The table lists elastic constant C12, Poisson's ratio, elastic constant C33 and transverse speed of sound for 15 crystals that contain arsenic, all calculated with PET-OMat-S in UPET 0.3.1.

| crystal | structure | C12 (GPa) | Poisson's ratio | C33 (GPa) | transverse speed of sound (km/s) |
|---|---|---|---|---|---|
| CaFe2AsP | I4mm | 62.99 | 0.20 | 78.5 | 3.34 |
| In8AsN7 | R3 | 62.12 | 0.30 | 172.3 | 2.56 |
| Al4Ga3As2N5 | R3m | 58.20 | 0.22 | 91.6 | 3.04 |
| Al2GaAs3 | P-3m1 | 46.94 | 0.32 | 96.5 | 2.42 |
| Ta2V2Si4As3P | I4mm | 45.17 | 0.22 | 313.4 | 3.80 |
| Ba2Cu3As2O2 | I4/mmm | 40.10 | 0.25 | 73.5 | 2.44 |
| VMnSbAs | P3m1 | 39.08 | 0.27 | 132.1 | 2.32 |
| GaInAs2 | P3m1 | 34.37 | 0.26 | 111.3 | 2.35 |
| AlGa4Sb2As3 | R3m | 30.91 | 0.24 | 109.7 | 2.56 |
| AlGa6Sb4As3 | R3m | 29.56 | 0.25 | 104.0 | 2.46 |
| Ga2InSbAs2 | P3m1 | 28.48 | 0.27 | 98.9 | 2.20 |
| Ga2InAs3 | I-4m2 | 22.17 | 0.26 | 83.1 | 2.46 |
| KPd2As2 | P4/mmm | 20.11 | 0.29 | 80.4 | 2.13 |
| CsCu4As3 | P4/mmm | 17.54 | 0.30 | 46.4 | 1.70 |
| K4CdAs2 | R-3m | 7.47 | 0.28 | 31.6 | 1.68 |

In most pairs of crystals, the one with the higher Poisson's ratio had the lower transverse speed of sound. In8AsN7 and GaInAs2 did not fit the tendency. In8AsN7 had the higher Poisson's ratio, 0.30 against 0.26, and still the higher transverse speed of sound, 2.56 km/s against 2.35 km/s. At the top of the range in Poisson's ratio stood Al2GaAs3 with 0.32, and at the bottom CaFe2AsP with 0.20.

It remains open from these calculations whether all the crystals can be made. Several are only hypothetical.